The table below lists the band gaps of 11 crystals that contain oxygen, as they were calculated with TPSS in VASP 6.6.1. Before these calculations, the structures had been relaxed with a different method, PBE. The column with the mean atomic mass did not come from the calculations but from the formulas.

```
crystal      structure  band gap (eV)  mean atomic mass (u)
SnS2O6            Pa-3           2.16                    31
ZrTiO4            P2/c           2.85                    34
NaLaTi2O6       P4/mmm           2.00                    35
HfTi2VO8            Cm           0.76                    38
ZrHfSi2O8        I-4m2           4.82                    38
Sr2ScBiO6       P4/mmm           0.00                    53
TeO2        P2_12_12_1           3.00                    53
ZrHfO4           P-4m2           4.41                    56
Ta2O5             Pmm2           2.05                    63
ZrTi2Pb3O9          Pm           2.23                    64
TiSnPb2O6         Pmm2           2.00                    68
```

The values of the band gap spanned the range between Sr2ScBiO6, with 0.00 eV, and ZrHfSi2O8, with 4.82 eV. The mean atomic mass and the band gap did not show any clear connection here. Crystals that contain zirconium, of which there were 4, had a mean band gap of 3.58 eV, compared with 1.71 eV for all others.